### Table of Young's modulus and elastic constant C12 for crystals that contain germanium

We computed the Young's modulus and elastic constant C12 of 11 crystals that contain germanium at the PBEsol level in the unnamed code, and the table gathers the values.

```
crystal                Young's modulus (GPa)  C12 (GPa)
GeO2 (I-42d)                            43.2         -6
Si2Ge3Sn (P3m1)                        106.4         40
Ag2HgGeSe4 (I-42m)                      40.3         50
BaPdSiGe2 (I4mm)                       113.7         55
Ge3C (P3m1)                            124.2         66
CoGe2 (I4/mcm)                         202.5         75
Hf2SiGeSe2 (P-4m2)                     202.0         76
ScNiGe (P-62m)                         191.6         76
TiPtGe (half-Heusler)                  171.2        139
VMo4Si2Ge (I4/mcm)                     315.6        176
Mn2CoIrGe2 (P-6m2)                     133.6        212
```

Crystals with a higher elastic constant C12 tend to have a higher Young's modulus as well, though not necessarily without exceptions. Compare Mn2CoIrGe2 and CoGe2. Mn2CoIrGe2 has the higher elastic constant C12, 212 GPa against 75 GPa, yet the Young's modulus of Mn2CoIrGe2, at 133.6 GPa, is lower than the 202.5 GPa of CoGe2. VMo4Si2Ge has the highest Young's modulus in the table, at 315.6 GPa, and Ag2HgGeSe4 has the lowest Young's modulus, at 40.3 GPa.